**Crystals that contain oxygen compared by elastic constant C13 and maximum zone-centre phonon frequency without LO shift**

The table lists the elastic constant C13 and maximum zone-centre phonon frequency without LO shift of 6 crystals that contain oxygen, calculated with MACE-MPA-0 in MACE 0.3.16. The mean atomic mass does not come from the calculations. It follows from the formula.

```
crystal,structure,C13 (GPa),mean atomic mass (u),"max. phonon at Γ, no LO shift (cm⁻¹)"
HfO2,rutile,148.2,70,748.8
ZrNbSi2O8,I-4m2,139.1,31,959.9
Zr2TiSiO8,I-4m2,137.6,32,900.5
Sr3Ti2RuO9,P4/mmm,113.2,40,688.9
Sc2PtSnO6,P-6m2,104.0,50,567.2
TiTaO4,I-4m2,87.1,49,484.2
```

A higher elastic constant C13 tends to go with a higher maximum zone-centre phonon frequency without LO shift. HfO2 and ZrNbSi2O8 go against this tendency: HfO2 has the higher elastic constant C13 (148.2 GPa against 139.1 GPa), yet its maximum zone-centre phonon frequency without LO shift is lower (748.8 cm⁻¹ against 959.9 cm⁻¹). Of all entries, HfO2 reaches the highest elastic constant C13 (148.2 GPa), while TiTaO4 stays at the lowest (87.1 GPa).

The calculations do not establish that all of these crystals can be made. Some of them are purely theoretical.